Point defects in crystals that contain antimony compared by defect formation energy and maximum shift of a host atom

Using PBE in VASP 6.6.1, we computed the defect formation energy and maximum shift of a host atom of 15 point defects in crystals that contain antimony. The table summarizes what came out.

```
crystal       crystal structure                                                       defect  defect formation energy (eV)  max. shift of a host atom (Å)
TaCoSb             half-Heusler                            Ta interstitial, cell of 25 atoms                          1.94                          2.845
Al3Ga2Sb4As                 R3m                            Al interstitial, cell of 31 atoms                          1.52                          2.623
BiSbTe2Se                     –                          Bi vacancy, sheet, cell of 19 atoms                          1.97                          2.333
GaInSb2                     R3m                                 Ga vacancy, cell of 27 atoms                          2.30                          0.745
GaIn3Sb2As2                 R3m                                 Ga vacancy, cell of 31 atoms                          2.23                          0.405
Ga3SbS4                  I4/mmm             S-on-Ga antisite (site 1 of 2), cell of 32 atoms                          1.22                          0.316
InBi2SbTe6                    –            Te vacancy (site 6 of 6), sheet, cell of 19 atoms                          1.05                          0.176
In5SbP4                     R3m            Sb-on-In antisite (site 5 of 5), cell of 30 atoms                          1.79                          0.167
Ga2In3Sb2As3                R3m  In-on-Ga antisite (next to 1 As and 3 Sb), cell of 30 atoms                          0.23                          0.142
Ga2In3Sb2P3                 R3m            In-on-Ga antisite (site 1 of 2), cell of 30 atoms                         −0.01                          0.137
FeSbAs                   Pmn2_1                                 Fe vacancy, cell of 23 atoms                          1.46                          0.135
Ga2SbP                    P-4m2                            Li interstitial, cell of 33 atoms                         −0.12                          0.101
In3Sb2P                    P3m1            In-on-Sb antisite (site 1 of 2), cell of 24 atoms                          1.15                          0.073
AlGaSbAs                   Pmm2                          Ga-on-Al antisite, cell of 32 atoms                          0.13                          0.009
Al3GaSb2P2                P-4m2                          Al-on-Ga antisite, cell of 32 atoms                         −0.02                          0.009
```

Sorting by maximum shift of a host atom and by defect formation energy gives broadly similar orders, since crystals with a larger maximum shift of a host atom tend to have a higher defect formation energy. The Ta interstitial in TaCoSb and the Ga vacancy in GaInSb2 go against this tendency. The maximum shift of a host atom of the Ta interstitial in TaCoSb (2.845 Å) is larger than that of the Ga vacancy in GaInSb2 (0.745 Å), yet its defect formation energy (1.94 eV) is lower than the defect formation energy of the Ga vacancy in GaInSb2 (2.30 eV).

We consider neutral defects only, and the energies assume atoms are exchanged with the pure elements.